### Calculated mean nearest-neighbour distance, shear modulus and density of crystals that contain tantalum

SevenNet calculations with SevenNet-l3i5 supplied the mean nearest-neighbour distance, shear modulus and density of the 8 crystals that contain tantalum tabulated below. Unlike the other columns, the mean atomic mass requires no calculation beyond the formula.

```
crystal        structure  mean nearest-neighbour distance (Å)  shear modulus (GPa)  mean atomic mass (u)  density (g/cm³)
TaW5                Cmmm                                2.754                84.39                 183.4            18.57
Ta2AsP              Imm2                                2.572                88.08                 116.9            11.50
ZrHfTa4Nb6N12         Cm                                2.198               145.40                  71.6            10.78
TaMoSi2Ge2          C2/m                                2.693                84.30                  79.7             8.86
HfTiTa2O8           Cmmm                                2.030                80.10                  59.7             8.29
Ba3TaPb2O9        P4/mmm                                2.275                58.79                  76.8             7.89
ZrTaSi4             Amm2                                2.570                70.88                  64.1             6.73
Y2TaNbO8              P2                                1.995                61.75                  48.3             6.33
```

In most cases, a crystal whose density is higher also has a higher shear modulus. TaW5 runs against this tendency: its density of 18.57 g/cm³ is higher than that of ZrHfTa4Nb6N12 (10.78 g/cm³), yet its shear modulus, 84.39 GPa, is lower than the 145.40 GPa of ZrHfTa4Nb6N12. The 3 crystals that contain oxygen have a mean shear modulus of 66.88 GPa. The others average 94.61 GPa. Of the crystals listed, ZrHfTa4Nb6N12 has the highest shear modulus, 145.40 GPa, and Ba3TaPb2O9 the lowest, 58.79 GPa. Not all of these crystals need exist outside of calculations, since calculations of this kind do not show whether they can be made.